Below are 10 crystals of space group P4/mmm that contain iron with their net spin moment per atom and density of states near the Fermi level. The values come from PBEsol calculations in Quantum ESPRESSO.

\begin{tabular}{lrr}
\hline
crystal & net moment per atom (μB) & DOS within 0.2 eV of the Fermi level (states/eV per atom) \\
\hline
SrFeO2 & 0.7 & 0.5 \\
BaFeSn2O6 & 0.4 & 0.4 \\
SrLaFe2O6 & 0.6 & 0.3 \\
MgFeO2 & 0.7 & 0.4 \\
MnFe2NiPt2 & 1.8 & 0.9 \\
FeCoO2 & 1.7 & 0.8 \\
Ba2TaFeO6 & 0.4 & 0.2 \\
MnAl2Fe & 0.6 & 0.8 \\
CaFeO2 & 0.7 & 0.4 \\
Ca2NbFeO6 & 0.3 & 0.3 \\
\hline
\end{tabular}

- MnFe2NiPt2 has the highest density of states near the Fermi level in the table (0.9 states/eV per atom) and Ba2TaFeO6 the lowest (0.2 states/eV per atom).
- On the whole, the density of states near the Fermi level is higher where the net spin moment per atom is larger.
- Compare MgFeO2 with MnAl2Fe: the net spin moment per atom is 0.7 μB and 0.6 μB respectively, so MgFeO2 has the larger net spin moment per atom, yet its density of states near the Fermi level is lower (0.4 states/eV per atom against 0.8 states/eV per atom).